Volume per atom and density across crystals of space group P4/mmm

Table of volume per atom and density for 14 crystals of space group P4/mmm. The calculations were done in the unnamed code with PBE. Mean atomic mass comes straight from the formula, not from the calculations.

| crystal | volume per atom (Å³) | mean atomic mass (u) | density (g/cm³) |
|---|---|---|---|
| HfVZn6 | 15.24 | 78 | 8.467 |
| ScHfN2 | 11.55 | 63 | 9.034 |
| Ta2MnFe | 14.35 | 118 | 13.676 |
| Ba2VBiO6 | 15.24 | 63 | 6.869 |
| LuYAl2O6 | 10.15 | 41 | 6.769 |
| KScTi2O6 | 11.53 | 28 | 3.971 |
| Ba2YNbO6 | 15.56 | 55 | 5.895 |
| WMoO6 | 13.96 | 47 | 5.589 |
| FeCoSi4 | 12.93 | 38 | 4.860 |
| Ti4Mn2BeOs | 13.63 | 63 | 7.622 |
| PdPtSi2 | 14.52 | 89 | 10.227 |
| TiTa3O8 | 10.31 | 60 | 9.643 |
| Ba2NaTlI6 | 60.66 | 126 | 3.459 |
| Tl2SnPbI6 | 49.91 | 150 | 4.978 |

The volume per atom runs from 10.15 Å³ for LuYAl2O6 up to 60.66 Å³ for Ba2NaTlI6. Roughly speaking, volume per atom follows mean atomic mass: a higher mean atomic mass mostly goes with a larger volume per atom. Not every pair follows it. For Ta2MnFe the mean atomic mass is 118 u and for Ba2YNbO6 it is 55 u, but the volume per atom of Ta2MnFe (14.35 Å³) is smaller than that of Ba2YNbO6 (15.56 Å³).